## Density of states near the Fermi level and surface energy computed for films that contain molybdenum

Table 1 gives calculated values of density of states near the Fermi level and surface energy for 17 films that contain molybdenum. The calculations used PBE and were run in VASP.

\begin{tabular}{lrrrr}
\hline
crystal & crystal structure & film & DOS within 0.2 eV of the Fermi level (states/eV per atom) & surface energy (J/m²) \\
\hline
W5Mo2(001) & C2/m & 10.5 Å & 0.794 & 3.374 \\
WMo(110) & P4/mmm & 6.7 Å & 1.039 & 3.122 \\
TiRe2Mo(110) & Heusler & 11.0 Å & 0.891 & 3.014 \\
TaWMo(11-20) & P3m1 & 6.8 Å & 0.991 & 2.990 \\
ReMo(10-10) & R-3m & 4.8 Å & 1.224 & 2.754 \\
MnMo(100) & Cmmm & 9.3 Å & 1.040 & 2.504 \\
NbMo(010) & Cmmm & 9.2 Å & 0.921 & 2.417 \\
Mo6C5(110) & C2/m & 4.4 Å & 0.814 & 2.152 \\
WMoSi2Ge2(100) & C2/m & 8.1 Å & 0.660 & 1.782 \\
Ni6MoSi6(10-11) & P6/mmm & 11.0 Å & 0.627 & 1.764 \\
TiCu2Mo(100) & Pmn2\_1 & 4.4 Å & 0.837 & 1.552 \\
HfMoN2(11-20) & P-6m2 & 3.6 Å & 0.647 & 1.411 \\
MoP(10-10) & NiAs type & 14.0 Å & 0.529 & 1.376 \\
Ga5Mo2(100) & P4/mbm & 9.1 Å & 0.529 & 1.374 \\
MoP4(001) & C2/c & 5.5 Å & 0.389 & 1.003 \\
Mo5As4(110) & I4/m & 20.5 Å & 0.553 & 0.957 \\
NbMoAs4(100) & C2/m & 16.8 Å & 0.480 & 0.193 \\
\hline
\end{tabular}

Of the crystals listed, ReMo(10-10) has the highest density of states near the Fermi level, at 1.224 states/eV per atom. The lowest density of states near the Fermi level belongs to MoP4(001), at 0.389 states/eV per atom. Where the density of states near the Fermi level is higher, the surface energy is usually higher as well. The trend does not hold for MnMo(100) relative to W5Mo2(001). The density of states near the Fermi level is higher for MnMo(100) (1.040 states/eV per atom) than for W5Mo2(001) (0.794 states/eV per atom). The surface energy of MnMo(100) (2.504 J/m²) is nonetheless lower than that of W5Mo2(001) (3.374 J/m²).